The following table gives effective electron mass and band gap for 13 crystals that contain indium. The values were obtained from PBE calculations performed with VASP 6.6.1. The crystal structures had been relaxed beforehand with PBEsol. Unlike the other columns, the mean atomic mass is determined by the formula alone.

| crystal | mean atomic mass (u) | electron mass (mₑ) | band gap (eV) |
|---|---|---|---|
| Sc2AlIn2N5 (Cm) | 42 | 0.57 | 1.9 |
| ScInSiGeO7 (P1) | 34 | 0.44 | 3.4 |
| Al3InO6 (R-3) | 29 | 0.39 | 3.7 |
| ScAl4GaIn2O12 (P1) | 32 | 0.35 | 3.2 |
| In2AuCl3 (P-3m1) | 89 | 0.31 | 1.1 |
| InNi2AsO6 (R3) | 40 | 0.30 | 0.4 |
| AlInO3 (R3c) | 38 | 0.29 | 2.5 |
| Al3GaIn2N6 (P1) | 39 | 0.22 | 2.0 |
| Al2Ga3InAsN5 (P3) | 44 | 0.17 | 1.4 |
| Ga5InN6 (R3) | 46 | 0.14 | 1.4 |
| Al2Ga3InAs2N4 (P1) | 49 | 0.13 | 1.3 |
| AlGaIn2S6 (P-6m2) | 52 | 0.10 | 0.4 |
| AlInAs2 (P-4m2) | 73 | 0.06 | 0.7 |

In general, the mean atomic mass is lower where the band gap is larger, although the trend is not strict. Al2Ga3InAs2N4 and InNi2AsO6 run against this tendency. The band gap of Al2Ga3InAs2N4 is larger (1.3 eV against 0.4 eV), yet its mean atomic mass is higher (49 u against 40 u). Averaged over the 5 crystals that contain oxygen, the band gap is 2.6 eV. For the remaining crystals the mean is 1.3 eV.